Crystals of space group P-42m, calculated Poisson's ratio and Grüneisen parameter

Below are calculated values of the Poisson's ratio and Grüneisen parameter for 8 crystals of space group P-42m. The method throughout was PET-OMAD-S, run in UPET.

| crystal | Poisson's ratio | Grüneisen parameter at 300 K |
|---|---|---|
| Ag2HgI4 | 0.3303 | 0.4 |
| In4SbAs2P | 0.2982 | 0.4 |
| AlGaIn2As4 | 0.2902 | 0.5 |
| Al2GaInN4 | 0.2849 | 0.7 |
| AlGa2InP4 | 0.2838 | 0.5 |
| AlGaIn2Sb4 | 0.2750 | 0.0 |
| Al4SbAs2P | 0.2742 | 0.4 |
| Ga4SbAs2P | 0.2488 | 0.6 |

Poisson's ratio runs from 0.2488 for Ga4SbAs2P up to 0.3303 for Ag2HgI4. As far as this table goes, knowing the Grüneisen parameter of a crystal tells one little about its Poisson's ratio.

The Poisson's ratio shows no steady trend down the group in Al4SbAs2P 0.2742, Ga4SbAs2P 0.2488, In4SbAs2P 0.2982, although the rest of the formula stays the same. Of the crystals listed, 5 contain gallium. Their mean Poisson's ratio is 0.2765, whilst the others come to 0.3009.